Results for carbon vacancies: defect formation energy and maximum gap near the Fermi level

Listed below are 10 carbon vacancies with their defect formation energy and maximum gap near the Fermi level. All values were computed with PBE using Quantum ESPRESSO.

| crystal | crystal structure | defect | defect formation energy (eV) | max. gap near the Fermi level (eV) |
|---|---|---|---|---|
| MgCO3 | R-3c | C vacancy, cell of 39 atoms | 10.0 | 3.145 |
| Si4GeC5 | Cm | C vacancy (site 3 of 5), cell of 29 atoms | 4.3 | 1.189 |
| SrC2 | I4/mmm | C vacancy, cell of 23 atoms | 3.2 | 1.105 |
| Al4C3 | R-3m | C vacancy (5-fold site), cell of 27 atoms | 2.9 | 1.046 |
| Si2SnC3 | Imm2 | C vacancy (4-fold site), cell of 29 atoms | 1.8 | 0.882 |
| SiC | P6_3mc | C vacancy (site 1 of 2), cell of 31 atoms | 4.2 | 0.846 |
| Si3Pb2C5 | C2 | C vacancy (site 2 of 3), cell of 29 atoms | 1.0 | 0.773 |
| ZrSi5C6 | R3 | C vacancy (site 4 of 4), cell of 23 atoms | 3.7 | 0.698 |
| BC2N | Pmm2 | C vacancy (next to 2 B and 2 C), cell of 31 atoms | 5.4 | 0.562 |
| Si3GeC4 | P3m1 | C vacancy (site 4 of 4), cell of 31 atoms | 4.0 | 0.228 |

The data give no clear trend of defect formation energy with maximum gap near the Fermi level. Of all entries, the C vacancy in MgCO3 has the largest maximum gap near the Fermi level, at 3.145 eV. The C vacancy in Si3GeC4 has the smallest, at 0.228 eV. Only neutral defects are considered. The pure elements serve as the reservoir for exchanged atoms.